The table lists the shear modulus, bulk modulus, Poisson's ratio and longitudinal speed of sound of 10 crystals of space group P1, calculated with MACE-MPA-0 in MACE.

| crystal | shear modulus (GPa) | bulk modulus (GPa) | Poisson's ratio | longitudinal speed of sound (km/s) |
|---|---|---|---|---|
| MgZnCd2O4 | 29 | 102 | 0.370 | 5.1 |
| Ni2PtRuSi2Ge2 | 58 | 153 | 0.331 | 5.1 |
| ScInSiSnO7 | 42 | 105 | 0.326 | 5.9 |
| Sc2AlIn3N6 | 50 | 123 | 0.320 | 6.1 |
| Ni2PdSn4 | 39 | 95 | 0.320 | 4.1 |
| Co2Ni2SiGe3 | 68 | 150 | 0.304 | 5.6 |
| Mg2WMoH4O10 | 27 | 53 | 0.281 | 5.0 |
| SiGe3Sn4N8 | 21 | 38 | 0.268 | 3.6 |
| HfTi2Si3O12 | 19 | 24 | 0.180 | 4.1 |
| ZrSiGeSnO8 | 12 | 13 | 0.165 | 3.1 |

Extremes of Poisson's ratio: maximum 0.370 (MgZnCd2O4), minimum 0.165 (ZrSiGeSnO8). A higher bulk modulus mostly goes with a higher Poisson's ratio in these crystals. A deviation: Co2Ni2SiGe3 has bulk modulus 150 GPa and Poisson's ratio 0.304, while MgZnCd2O4 has bulk modulus 102 GPa and Poisson's ratio 0.370. Although the bulk modulus of Co2Ni2SiGe3 is higher, its Poisson's ratio is lower. For the 6 members that contain silicon, the mean Poisson's ratio is 0.262. For all other members it is 0.323. Calculations of this kind do not show whether all of these crystals can be made. Some of them exist only on paper.